This table covers change in volume per atom and distance to the site's neighbours for 17 point defects in crystals that contain niobium. The numbers come from calculations. They were run in UPET 0.3.1 with PET-OMAD-S.

```
crystal       crystal structure                      defect  change in volume (%)  mean distance to neighbours (Å)
NbSi2                    P6_422                    16.7% As                 1.761                            2.871
NbAl5                      R-3c  Zr-doped, cell of 36 atoms                 1.326                            2.869
TaNbSi2                    Pmm2                      25% Ga                 0.992                            2.858
TiNbSiGe                   Pmmm                      25% Ta                −0.026                            2.825
TiNbAl6                    C2/m                    8.33% Zn                −0.491                            2.793
Nb2MoSi6                   C222                      25% Ta                −0.050                            2.671
TaNbP2                     Pmm2  Mo-doped, cell of 32 atoms                −0.576                            2.491
TaNb3P4                      Cm   W-doped, cell of 24 atoms                −0.893                            2.487
HfTaNbC3                   P3m1  Na-doped, cell of 24 atoms                 0.135                            2.344
NbCrN                    P4/nmm                      25% Bi                 6.996                            2.340
TaNb3C2                    P3m1   F-doped, cell of 24 atoms                 0.438                            2.317
TaNb2N3                   P-6m2                     16.7% O                 0.455                            2.271
HfTiTa2Nb2C6               P3m1  Mo-doped, cell of 48 atoms                −0.734                            2.240
TiNbAlC                   P-3m1                      25% Zr                 2.139                            2.239
TaNbC                      P3m1                      25% Hf                 1.661                            2.237
NbN                   NiAs type  Ta-doped, cell of 36 atoms                −0.009                            2.181
TaNbN2                      P-6  Zr-doped, cell of 36 atoms                 0.517                            2.097
```

NbSi2 with 16.7% As has the largest distance to the site's neighbours in the table, at 2.871 Å. Zr-doped TaNbN2 has the smallest, at 2.097 Å. The distance to the site's neighbours and the change in volume per atom show no clear relation in this table. Na-doped HfTaNbC3 and NbCrN with 25% Bi are close in distance to the site's neighbours, with 2.344 Å and 2.340 Å. They differ clearly in change in volume per atom. The values are 0.135 % and 6.996 %. 4 of the crystals contain silicon. Their mean distance to the site's neighbours is 2.806 Å. For the others it is 2.377 Å.